**Change in volume per atom and distance to the site's neighbours of antimony-doped crystals that contain sulfur**

In this section we look at 10 antimony-doped crystals that contain sulfur, whose change in volume per atom and distance to the site's neighbours were calculated with r2SCAN+rVV10 in the unnamed plane-wave code and are given in the table below.

```
crystal	crystal structure	defect	change in volume (%)	mean distance to neighbours (Å)
SnPb5Te4S2	Pm	Sb-doped, cell of 24 atoms	-0.74	3.06
Pb6Te2Se3S	P3m1	Sb-doped, cell of 36 atoms	-0.51	2.94
TaS2	R3m	Sb-doped, cell of 24 atoms	1.36	2.84
Cd4Te3S	Pmm2	Sb-doped, cell of 32 atoms	-0.24	2.74
NbWSe3S	Pmm2	Sb-doped, cell of 24 atoms	3.21	2.65
TiSnSe2S2	P3m1	Sb-doped, cell of 24 atoms	3.04	2.64
GeS	Pnma	Sb-doped, cell of 32 atoms	-0.28	2.61
WMoSe2S2	P-6m2	Sb-doped, cell of 24 atoms	4.11	2.56
TiPdMoS6	Cm	Sb-doped, cell of 45 atoms	1.72	2.53
MoS2	P6_3/mmc	Sb-doped, cell of 24 atoms	3.84	2.52
```

The table suggests that the change in volume per atom generally runs against the distance to the site's neighbours: crystals whose distance to the site's neighbours is larger mostly have a change in volume per atom that is smaller. The tendency does not hold for Sb-doped TaS2 and Sb-doped GeS. With a larger distance to the site's neighbours (2.84 Å against 2.61 Å), Sb-doped TaS2 still has a larger change in volume per atom (1.36 % against −0.28 %). A further exception appears when we compare Sb-doped NbWSe3S with Sb-doped TiPdMoS6. Although Sb-doped NbWSe3S has a larger distance to the site's neighbours than Sb-doped TiPdMoS6, 2.65 Å as opposed to 2.53 Å, its change in volume per atom is larger, at 3.21 % compared with 1.72 %. In the table, Sb-doped WMoSe2S2 has the largest change in volume per atom and Sb-doped SnPb5Te4S2 the smallest, with values of 4.11 % and −0.74 % respectively.